Films with (11-20) faces that contain oxygen and their mean nearest-neighbour distance, surface energy, electron affinity and minimum direct gap

We used VASP 6.6.1 with r2SCAN to calculate the mean nearest-neighbour distance, surface energy, electron affinity and minimum direct gap of 7 films with (11-20) faces that contain oxygen. The table shows the values.

| crystal | crystal structure | film | mean nearest-neighbour distance (Å) | surface energy (J/m²) | electron affinity (eV) | minimum direct gap (eV) |
|---|---|---|---|---|---|---|
| Al2O3(11-20) | R3m | 6.0 Å | 1.77 | 1.31 | 2.1 | 4.845 |
| LiNbO3(11-20) | R3c | 5.1 Å | 1.85 | 1.03 | 2.6 | 4.012 |
| MgSiO3(11-20) | R3c | 7.3 Å | 1.72 | 1.26 | 2.6 | 4.380 |
| KIO3(11-20) | R3m | 9.2 Å | 2.01 | 0.22 | 2.7 | 3.666 |
| MgZnO2(11-20) | P3m1 | 4.9 Å | 1.91 | 1.39 | 3.1 | 2.733 |
| GaAgO2(11-20) | R-3m | 9.0 Å | 1.96 | 1.11 | 4.3 | 1.093 |
| NaSbO3(11-20) | R-3 | 8.0 Å | 2.01 | 1.28 | 4.7 | 2.516 |

In general, a larger minimum direct gap goes with a smaller electron affinity, with some exceptions. The tendency does not hold for NaSbO3(11-20) and GaAgO2(11-20). Although the minimum direct gap of NaSbO3(11-20) is larger (2.516 eV against 1.093 eV), its electron affinity is larger (4.7 eV against 4.3 eV). NaSbO3(11-20) has the largest electron affinity, at 4.7 eV, and Al2O3(11-20) the smallest, at 2.1 eV.